Below are 9 films with (110) faces. For each, density of states near the Fermi level and work function were computed with optB88-vdW in CP2K 2026.2. The structures were relaxed beforehand with PBEsol.

```
crystal,crystal structure,film,DOS within 0.2 eV of the Fermi level (states/eV per atom),work function (eV)
WMoSi4(110),P4/mmm,4.5 Å,0.69,4.6
LaYSe2(110),–,"8 Å, Y at the surface",0.61,3.3
Ti4CuAg(110),P4/mmm,4.1 Å,1.61,4.0
Pd(110),fcc,9.6 Å,2.23,5.2
MoSiGe(110),I4mm,4.6 Å,0.71,4.5
W2MoSi6(110),I4/mmm,9.1 Å,0.46,4.5
In2Te(110),C2/m,12.4 Å,0.36,4.3
W3Mo4(110),C2/m,4.3 Å,1.10,4.6
Cu(110),–,"9 Å, Cu at the surface",0.28,4.7
```

Here the density of states near the Fermi level of a crystal does not help to predict its work function. The density of states near the Fermi level of Pd(110) is the highest here, at 2.23 states/eV per atom. That of Cu(110) is the lowest, at 0.28 states/eV per atom.